For this report I calculated the mean nearest-neighbour distance, surface energy, density of states near the Fermi level and work function of 10 films with (100) faces that contain molybdenum, using PBE in VASP 6.6.1, and the results are gathered in the table below.

```
crystal       crystal structure    film  mean nearest-neighbour distance (Å)  surface energy (J/m²)  DOS within 0.2 eV of the Fermi level (states/eV per atom)  work function (eV)
Co2MoB4(100)               Immm   7.6 Å                               1.9194                  3.019                                                       0.53                 5.2
TiMo3N2(100)               Imm2   6.4 Å                               2.0570                  2.081                                                       0.79                 3.9
WMoN2(100)                 Pnnm   4.9 Å                               2.0820                  1.630                                                       0.41                 4.6
CoMo2S4(100)               C2/m  11.3 Å                               2.2803                  2.273                                                       0.61                 3.8
WMoSi4(100)                C2/m   4.1 Å                               2.5229                  2.205                                                       0.77                 4.7
MoAs(100)                  Pnma   9.1 Å                               2.5501                  1.975                                                       0.81                 4.7
Ni2WMo2(100)               C2/m  11.9 Å                               2.5590                  2.734                                                       0.90                 4.2
TaMo(100)                  Cmmm   8.1 Å                               2.6795                  3.137                                                       1.16                 3.9
VPt4Mo(100)                C2/m  12.6 Å                               2.7031                  2.276                                                       1.06                 5.4
NbMoAs4(100)               C2/m  16.8 Å                               2.7141                  0.193                                                       0.48                 4.7
```

No clear trend links the mean nearest-neighbour distance to the work function in this set of results.